### Crystals that contain beryllium, calculated minimum direct gap and effective hole mass

Using GPAW with LDA, we computed the minimum direct gap and effective hole mass of 10 crystals that contain beryllium. The table gives the values. We did not relax the structures again. They had been relaxed earlier with r2SCAN.

| crystal | structure | minimum direct gap (eV) | hole mass (mₑ) |
|---|---|---|---|
| Zn2BeS3 | P3m1 | 2.570 | 0.4 |
| Be5CdTe6 | P31m | 2.297 | 0.3 |
| ZnBeTe2 | Pmc2_1 | 1.875 | 0.3 |
| Zn2BeSe2S | Imm2 | 1.874 | 0.3 |
| HfBeAg2S4 | I-42m | 1.828 | 3.9 |
| Be4Se3O | P-43m | 1.742 | 0.5 |
| Be3Cd3SeS5 | P3m1 | 1.437 | 0.5 |
| BeCd2SeS2 | Imm2 | 1.323 | 0.3 |
| Y2BeP2S | P-6m2 | 1.284 | 0.4 |
| Zn2BeHg3S6 | Cm | 0.344 | 0.2 |

Of the crystals in the table, Zn2BeS3 had the largest minimum direct gap (2.570 eV) and Zn2BeHg3S6 the smallest minimum direct gap (0.344 eV). No clear trend linked the minimum direct gap to the effective hole mass in this set of crystals.